### Calculated values of band gap and effective electron mass for crystals of space group R3

Calculations with RPBE, carried out in Quantum ESPRESSO 7.5, gave the band gap and effective electron mass of 6 crystals of space group R3 shown in the table. Before the properties were calculated, each structure had been relaxed at the PBE level. The values of mean atomic mass were taken from the formulas and were not part of the computed results.

```
crystal	band gap (eV)	electron mass (mₑ)	mean atomic mass (u)
Li2NbBiO6	1.357	0.8	41.2
KNaTaNbO6	2.357	0.6	43.2
MgZnSi2O6	4.502	0.4	24.2
Al3InO6	3.626	0.4	29.2
Si3Ge3N8	2.955	0.3	29.6
AlIn3O6	1.702	0.2	46.7
```

With 4.502 eV, MgZnSi2O6 showed the largest band gap of all entries. At the other end, the band gap of Li2NbBiO6 was 1.357 eV. Crystals with a higher mean atomic mass generally had a smaller band gap, although the trend was not strict. For KNaTaNbO6 and Li2NbBiO6, the relation was reversed: KNaTaNbO6 had the higher mean atomic mass (43.2 u, compared with 41.2 u), yet its band gap (2.357 eV) was larger than that of Li2NbBiO6 (1.357 eV).